# Mean nearest-neighbour distance, density and formation energy across crystals that contain tantalum

Here are 10 crystals that contain tantalum. Their mean nearest-neighbour distance, density and formation energy were calculated with vdW-DF in SIESTA.

```
crystal                    mean nearest-neighbour distance (Å)  density (g/cm³)  formation energy (eV/atom)
YTaO4 (P-4m2)                                           2.1158              7.6                       −3.29
TiTaO4 (Pmn2_1)                                         1.9797              6.9                       −3.09
Li2TaNbO6 (R-3)                                         2.0158              5.7                       −2.86
ScTaPb2O6 (Amm2)                                        2.0889              8.3                       −2.57
MgTaO3 (cubic perovskite)                               2.1775              6.5                       −2.55
Li2TaMn3O8 (C2/m)                                       1.9521              5.0                       −2.39
TiTa2CN2 (Cm)                                           2.1061             10.6                       −1.10
TaAl3Ni2 (P4/mmm)                                       2.5913              7.4                       −0.50
TaCo (CsCl type)                                        2.6925             13.3                       −0.11
TaVW2 (Pmmm)                                            2.7705             15.2                       −0.06
```

At 2.7705 Å, the mean nearest-neighbour distance of TaVW2 is the largest here. The mean nearest-neighbour distance of Li2TaMn3O8, 1.9521 Å, is the smallest. The mean nearest-neighbour distance and the density tend to move together: larger mean nearest-neighbour distance, higher density. One exception is MgTaO3. Its mean nearest-neighbour distance is larger than that of ScTaPb2O6 (2.1775 Å vs 2.0889 Å), but its density is lower (6.5 g/cm³ vs 8.3 g/cm³). Another exception is TaAl3Ni2 against TiTa2CN2. The mean nearest-neighbour distance of TaAl3Ni2 is larger, 2.5913 Å against 2.1061 Å, but its density of 7.4 g/cm³ is lower than the 10.6 g/cm³ of TiTa2CN2.